Below are 10 point defects in crystals that contain gallium. Their defect formation energy, maximum shift of a host atom and outward shift of the neighbours were calculated using PET-MAD-S 1.6+D3(BJ) as implemented in UPET.

| crystal | crystal structure | defect | defect formation energy (eV) | max. shift of a host atom (Å) | mean outward shift of neighbours (Å) |
|---|---|---|---|---|---|
| Ga2Si2O7 | C2/m | Si-on-Ga antisite, cell of 33 atoms | -1.24 | 0.690 | -0.233 |
| YSc2GaN4 | R3m | Sc-on-Y antisite, cell of 32 atoms | -0.72 | 0.094 | -0.073 |
| GaAlSb2 | R3m | Al-on-Ga antisite, cell of 28 atoms | -0.01 | 0.008 | 0.005 |
| GaCuTe2 | I-42d | Cu vacancy, cell of 31 atoms | 0.16 | 0.130 | -0.125 |
| AlGaH6 | Imma | H vacancy (next to 2 Ga), cell of 31 atoms | 0.17 | 0.275 | 0.166 |
| GaSb | zinc blende | Ga-on-Sb antisite, cell of 32 atoms | 0.70 | 0.209 | -0.209 |
| AlGa2As2P | P3m1 | Ga-on-As antisite (next to 4 Ga), cell of 24 atoms | 2.20 | 0.041 | -0.011 |
| Ga4Te2SeS | P3m1 | Ga-on-Te antisite (site 1 of 2), cell of 32 atoms | 2.82 | 0.318 | -0.298 |
| Ga2SeS | P3m1 | Ga-on-Se antisite (site 2 of 2), cell of 32 atoms | 3.40 | 0.265 | 0.234 |
| Al4GaAs5 | I-4 | As vacancy (next to 3 Al and 1 Ga), cell of 29 atoms | 4.13 | 0.354 | -0.299 |

The highest defect formation energy belongs to the As vacancy in Al4GaAs5 (4.13 eV), the lowest defect formation energy to the Si-on-Ga antisite in Ga2Si2O7 (-1.24 eV). The defect formation energy and the maximum shift of a host atom do not appear to be related here in any clear way.